Each row holds one of 12 point defects in crystals that contain aluminium, together with its maximum atomic spin moment and maximum gap near the Fermi level. The values come from LDA calculations run in CP2K. For the crystal structures, a prior relaxation with r2SCAN was used.

```
crystal    crystal structure                                      defect  max. spin moment of an atom (μB)  max. gap near the Fermi level (eV)
Al2O3                    R-3  Al vacancy (site 2 of 3), cell of 39 atoms                             0.336                               5.590
ScAl2GaN4                 Pm                  Cd-doped, cell of 32 atoms                             0.182                               2.820
AlGa2InO6                 R3                  Pb-doped, cell of 40 atoms                             0.432                               1.295
AlBO3                   R-3c                                     4.17% P                             0.808                               2.080
YAl3O6                    R3                                    8.33% Ge                             0.529                               2.827
ScAlO3                   R32                  Zn-doped, cell of 40 atoms                             0.129                               4.058
Al5InN6                   Cm  Al vacancy (site 4 of 5), cell of 35 atoms                             0.691                               2.059
CaAl2O4               P2_1/m                  Sc-doped, cell of 28 atoms                             0.790                               4.200
AlN                 wurtzite            H interstitial, cell of 49 atoms                             0.401                               2.430
ScAl5N6                   R3  Al vacancy (site 2 of 3), cell of 23 atoms                             0.810                               2.808
GaAlAs2                I-42d         Ga-on-As antisite, cell of 40 atoms                             0.000                               0.656
Al3BN4                Cmc2_1                  Zn-doped, cell of 48 atoms                             0.173                               3.562
```

Sorting the entries by maximum atomic spin moment does not put them in any recognisable order of maximum gap near the Fermi level. The largest maximum gap near the Fermi level in the table belongs to the Al vacancy in Al2O3, at 5.590 eV, and the smallest to the Ga-on-As antisite in GaAlAs2, at 0.656 eV. A mean maximum gap near the Fermi level of 1.590 eV is found for the 3 crystals that contain gallium, and one of 3.290 eV for all others.